The table holds 6 crystals of the CdI2 type with their lattice parameter c, mean nearest-neighbour distance and elastic constant C44, all calculated with SevenNet-l3i5 using SevenNet.

```
crystal,c (Å),mean nearest-neighbour distance (Å),C44 (GPa)
Ta2C,4.9651,2.19,91.04
V2C,4.5273,2.02,66.53
Nb2C,5.0010,2.21,57.72
MnFe2,2.4160,2.42,52.79
V2Mn,2.5581,2.52,45.21
Al2Re,2.5992,2.59,42.00
```

I see a tendency for the elastic constant C44 to be lower where the mean nearest-neighbour distance is larger. Ta2C and V2C do not fit the trend: mean nearest-neighbour distance 2.19 Å against 2.02 Å, yet elastic constant C44 91.04 GPa against 66.53 GPa, so the elastic constant C44 of Ta2C is higher.

The elastic constant C44 runs from 42.00 GPa for Al2Re up to 91.04 GPa for Ta2C. Averaged over the 3 crystals that contain carbon, the elastic constant C44 is 71.76 GPa. For the rest it is 46.67 GPa.